Calculated values of maximum gap near the Fermi level and maximum shift of a host atom are reported here for 9 point defects in crystals that contain silicon. All calculations used r2SCAN as implemented in the unnamed code.

```
crystal	crystal structure	defect	max. gap near the Fermi level (eV)	max. shift of a host atom (Å)
SiGe4	Imm2	Ge interstitial, cell of 31 atoms	0.4	2.565
Zn2SiO4	I-42d	Si interstitial, cell of 29 atoms	1.7	1.281
Si3GeO8	Cmmm	O vacancy (site 3 of 3), cell of 23 atoms	4.2	0.658
InCuSiSe4	I-4	In-on-Cu antisite, cell of 35 atoms	0.8	0.529
CaCdSi2O6	C2/c	Cd vacancy, cell of 39 atoms	4.4	0.349
Si2Ge3SnN8	Pm	Ge vacancy (site 3 of 3), cell of 27 atoms	1.1	0.215
YTaSi2O8	I-4m2	Ta-on-Si antisite (site 2 of 2), cell of 36 atoms	3.6	0.182
SiGe2SnO8	C2/m	Sn-on-Ge antisite, cell of 36 atoms	2.9	0.139
Si	diamond	Li interstitial, cell of 55 atoms	0.8	0.077
```

Within this set, maximum shift of a host atom does not follow maximum gap near the Fermi level in any clear way. The largest maximum shift of a host atom in the table belongs to the Ge interstitial in SiGe4 (2.565 Å), the smallest to the Li interstitial in Si (0.077 Å).